# Crystals of space group C2: mean nearest-neighbour distance, formation energy and density of states near the Fermi level

Below are calculated values of mean nearest-neighbour distance, formation energy and density of states near the Fermi level for 10 crystals of space group C2. The calculations used PBE in GPAW. The mean atomic mass needs no calculation. The formula fixes it. Some of these crystals exist only on paper. The calculations do not tell which of them can be made.

| crystal | mean nearest-neighbour distance (Å) | mean atomic mass (u) | formation energy (eV/atom) | DOS within 0.2 eV of the Fermi level (states/eV per atom) |
|---|---|---|---|---|
| CuAuSn4Pb4 | 2.8542 | 156.4 | 0.00 | 0.5 |
| ScTaGa2Si2 | 2.6845 | 70.3 | -0.27 | 0.6 |
| Cu3Pd7 | 2.6820 | 93.6 | -0.04 | 1.3 |
| HfNbSi2Ge2 | 2.6439 | 78.8 | -0.44 | 0.3 |
| ZrTiSi3Ge | 2.6325 | 49.3 | -0.50 | 0.4 |
| HfTiSi3Ge | 2.6239 | 63.9 | -0.47 | 0.4 |
| Zn7Cu3 | 2.6155 | 64.8 | -0.06 | 0.2 |
| TiTa2Si4Ge2 | 2.5954 | 74.2 | -0.43 | 0.3 |
| TiTaSi3Ge | 2.5775 | 64.3 | -0.44 | 0.3 |
| TaVSi2Ge2 | 2.5655 | 72.2 | -0.25 | 0.5 |

Of all entries, CuAuSn4Pb4 shows the highest formation energy (0.00 eV/atom). The lowest formation energy belongs to ZrTiSi3Ge (-0.50 eV/atom). Sorting by formation energy roughly sorts by mean atomic mass in the same direction. The match is not exact.

Compare Zn7Cu3 with HfNbSi2Ge2. The formation energy of Zn7Cu3 is higher, at -0.06 eV/atom versus -0.44 eV/atom. Its mean atomic mass, at 64.8 u versus 78.8 u, is lower all the same. The mean formation energy is -0.40 eV/atom for the 7 crystals that contain silicon. It is -0.03 eV/atom for the remaining ones.